FLEUR MaX-R8.1 was used to calculate the band gaps of 12 crystals that contain fluorine with WC, and the results were entered in the table. The geometries used here came from an earlier relaxation with PBEsol. Unlike the other columns, the mean atomic mass was derived from the formula rather than calculated.

| crystal | structure | band gap (eV) | mean atomic mass (u) |
|---|---|---|---|
| La2CF | R-3m | 0.0 | 77 |
| PbF2 | fluorite | 4.3 | 82 |
| CsMnF3 | cubic perovskite | 3.0 | 49 |
| CsF | rock salt | 5.5 | 76 |
| KZnF3 | cubic perovskite | 3.7 | 32 |
| CuF | P6_3/mmc | 0.0 | 41 |
| RbMnF3 | cubic perovskite | 2.6 | 39 |
| LaH2F | P6/mmm | 2.4 | 40 |
| SrAgSF | P4/nmm | 1.2 | 62 |
| CsSnF3 | cubic perovskite | 1.4 | 62 |
| BaCuSeF | P4/nmm | 1.3 | 75 |
| Rb4I3F | Pm-3m | 3.6 | 93 |

The mean atomic mass was almost equal for CsF (76 u) and BaCuSeF (75 u), whereas the band gap was distinctly different (5.5 eV and 1.3 eV). The mean atomic mass of a crystal here gave no useful indication of its band gap. Measured band gaps are usually larger than those obtained with WC, and the values recorded here were read with this in mind.